**Table: band gap, ionisation energy and electron affinity for films that contain indium**

What follows are 7 films that contain indium with their band gap, ionisation energy and electron affinity. Every value comes from our own revTPSS calculations in VASP. Keep in mind that the geometries were taken from a PBEsol relaxation done beforehand.

```
crystal           crystal structure    film  band gap (eV)  ionisation energy (eV)  electron affinity (eV)
LiInSe2(110)                  I-42d   6.3 Å            2.1                   5.817                   3.736
InAlN2(110)                  P4/mmm   8.8 Å            0.6                   3.711                   3.160
GaIn2As2P(010)                   Cm   4.2 Å            1.7                   5.224                   3.540
Ga2InAsP2(010)                 Imm2   8.0 Å            0.8                   4.947                   4.110
InN(110)                zinc blende  10.6 Å            0.4                   5.190                   4.744
AlIn2N3(010)                   Imm2  20.3 Å            0.5                   5.048                   4.509
Ga3In2SbAs4(010)                 Cm   6.3 Å            0.2                   4.909                   4.676
```

The band gap ranges from 0.2 eV for Ga3In2SbAs4(010) up to 2.1 eV for LiInSe2(110). Where the electron affinity is larger, the band gap is usually smaller. Take LiInSe2(110) (electron affinity 3.736 eV, band gap 2.1 eV) and InAlN2(110) (electron affinity 3.160 eV, band gap 0.6 eV). The first has the larger electron affinity, but its band gap is larger, which goes against the trend. For the 3 entries that contain nitrogen, the mean band gap comes to 0.5 eV. For all other entries it is 1.2 eV.